# Table of density and mean nearest-neighbour distance for crystals of space group Imm2

This entry holds the density and mean nearest-neighbour distance of 16 crystals of space group Imm2, as calculated with PBEsol in VASP. The mean atomic masses were worked out from the formulas alone.

| crystal | density (g/cm³) | mean nearest-neighbour distance (Å) | mean atomic mass (u) |
|---|---|---|---|
| BeHg2Te2S | 7.20 | 2.522 | 116 |
| MnZn2O3 | 5.35 | 1.977 | 39 |
| Al5P3N2 | 2.72 | 2.076 | 26 |
| Ga5SbAs4 | 5.38 | 2.467 | 77 |
| Ti3SiO4 | 4.81 | 2.073 | 29 |
| ZrSi2Ge2C | 4.57 | 2.179 | 51 |
| Ti2TaVMo2 | 8.99 | 2.687 | 87 |
| La2Al2GaAs | 5.73 | 2.722 | 79 |
| Ga2InP3 | 4.42 | 2.381 | 58 |
| MgZnHg3Te5 | 6.70 | 2.758 | 133 |
| LiNbSe3 | 5.34 | 2.550 | 67 |
| GaIn2As2P | 5.25 | 2.474 | 80 |
| CrW2MoO12 | 5.39 | 1.771 | 44 |
| BaSrHf2O6 | 8.12 | 2.178 | 68 |
| Cd2SnSeS2 | 6.15 | 2.744 | 81 |
| AlIn4As5 | 5.28 | 2.565 | 86 |

Broadly, a higher mean atomic mass comes with a larger mean nearest-neighbour distance in this table, although the pattern is not strict. The tendency does not hold for BeHg2Te2S and La2Al2GaAs. Although BeHg2Te2S has the higher mean atomic mass, 116 u compared with 79 u, its mean nearest-neighbour distance of 2.522 Å is smaller than the 2.722 Å of La2Al2GaAs. A further exception is CrW2MoO12 compared with Al5P3N2. Although CrW2MoO12 has a higher mean atomic mass (44 u versus 26 u), its mean nearest-neighbour distance of 1.771 Å is smaller than the 2.076 Å found for Al5P3N2. The largest mean nearest-neighbour distance in the table belongs to MgZnHg3Te5 (2.758 Å), the smallest to CrW2MoO12 (1.771 Å).